The density and band gap of 13 crystals that contain tellurium were calculated with optB88-vdW by means of VASP. The values are reported in the table below.

\begin{tabular}{lrrr}
\hline
crystal & structure & density (g/cm³) & band gap (eV) \\
\hline
HgPt2Te3 & P-3m1 & 10.5 & 0.00 \\
LuTe & WC type & 9.0 & 0.00 \\
WTeS & R3m & 8.7 & 0.65 \\
Pb2TeSe & R-3m & 8.0 & 0.63 \\
PbTe & rock salt & 7.9 & 0.84 \\
SnPb5TeSe5 & P3m1 & 7.7 & 0.34 \\
TiTe & WC type & 6.8 & 0.00 \\
GeSb2Te4 & R3m & 6.1 & 0.27 \\
GeTe & NiAs type & 5.9 & 0.00 \\
ZnBeTe2 & Pmc2\_1 & 5.3 & 1.69 \\
Cd2TeS & R3m & 5.2 & 0.00 \\
MgCdTe2 & P-4m2 & 4.7 & 1.33 \\
LiGaTe2 & P-4m2 & 4.6 & 0.58 \\
\hline
\end{tabular}

- The highest density in the table is found for HgPt2Te3 (10.5 g/cm³), and the lowest density for LiGaTe2 (4.6 g/cm³).
- The density and the band gap do not appear to be related in any clear way for the crystals listed here.
- For ZnBeTe2 and Cd2TeS the density is practically the same, 5.3 g/cm³ against 5.2 g/cm³. The band gap, however, is 1.69 eV in the one case and 0.00 eV in the other.